Calculations with MACE-MPA-0 in MACE provide the defect formation energy and maximum shift of a host atom of the 13 point defects in crystals that contain aluminium compiled below.

| crystal | crystal structure | defect | defect formation energy (eV) | max. shift of a host atom (Å) |
|---|---|---|---|---|
| NbAl3 | I4/mmm | Al-on-Nb antisite, cell of 36 atoms | 3.3 | 0.03 |
| GaAlN2 | Cm | Ga-on-Al antisite (site 3 of 3), cell of 48 atoms | 1.8 | 0.06 |
| AlAs | zinc blende | As-on-Al antisite, cell of 54 atoms | 0.8 | 0.06 |
| AlIn2As2P | Imm2 | As-on-In antisite, cell of 30 atoms | 1.4 | 0.09 |
| Al4CoCu2Ir | Cmm2 | Al vacancy (site 3 of 3), cell of 31 atoms | 2.6 | 0.09 |
| Al4Sb3As | P-43m | Sb-on-As antisite, cell of 32 atoms | 0.5 | 0.15 |
| AlIn5N6 | P3m1 | N vacancy (site 4 of 6), cell of 35 atoms | 1.9 | 0.15 |
| Al8Sb3As2P3 | P3m1 | As-on-Sb antisite (site 1 of 3), cell of 48 atoms | -0.9 | 0.18 |
| Al2Pt | antifluorite | O interstitial, cell of 25 atoms | -1.5 | 0.20 |
| AlN | wurtzite | Al vacancy, cell of 47 atoms | 7.9 | 0.25 |
| Al2BAs3 | P3m1 | Al vacancy (site 2 of 2), cell of 23 atoms | 2.3 | 0.32 |
| AlIn2As3 | I-4m2 | As vacancy (next to 4 In), cell of 29 atoms | 1.8 | 0.52 |
| ScAl2GaN4 | Pm | N interstitial, cell of 33 atoms | 2.2 | 0.73 |

Within the present data, the maximum shift of a host atom gives no clear indication of the defect formation energy. The defect formation energy of the Al vacancy in AlN, 7.9 eV, is the highest defect formation energy in the set. At the other end lies the O interstitial in Al2Pt, with -1.5 eV. The defects are neutral, and their energies refer to atoms exchanged with the pure elements.